Comparing ionisation energy, band gap and electron affinity in films that contain tellurium

Here we look at 10 films that contain tellurium. For each one, the table gives the ionisation energy, band gap and electron affinity, calculated with PBEsol using VASP. Before these calculations, the crystal structures had been relaxed with PBE.

```
crystal           crystal structure    film  ionisation energy (eV)  band gap (eV)  electron affinity (eV)
GeSnTeS(010)                     Cm   6.3 Å                   4.720            0.5                    4.21
RbCuTe(100)                  P4/nmm   4.7 Å                   2.418            0.5                    1.89
Bi2TeO2(101)                 I4/mmm   3.8 Å                   4.683            0.9                    3.78
Cd3TeSeS(100)                  Imm2   6.6 Å                   5.413            1.2                    4.24
TlAgTe(010)                    Pnma   9.9 Å                   4.781            1.2                    3.59
Zn4CdTe5(100)                 I-4m2   8.9 Å                   5.243            1.5                    3.71
ZnBe3TeSe2S(010)                 Cm  11.4 Å                   5.868            1.6                    4.24
Li6TeO6(10-11)                  R-3   5.0 Å                   4.730            2.7                    2.05
Cs2TeCl6(111)                 Fm-3m  12.5 Å                   6.151            2.8                    3.37
TeO2(010)                P2_12_12_1   7.7 Å                   5.934            3.0                    2.96
```

We can split the table into two groups. The 3 crystals that contain oxygen have an average band gap of 2.2 eV, and the other crystals average 1.3 eV. In this table, a larger band gap mostly comes with a higher ionisation energy. We should read this as a tendency, since not every pair of crystals follows it. One exception is given by Li6TeO6(10-11) and Cd3TeSeS(100), with values of band gap of 2.7 eV and 1.2 eV and values of ionisation energy of 4.730 eV and 5.413 eV. Here the crystal with the larger band gap, Li6TeO6(10-11), has the lower ionisation energy.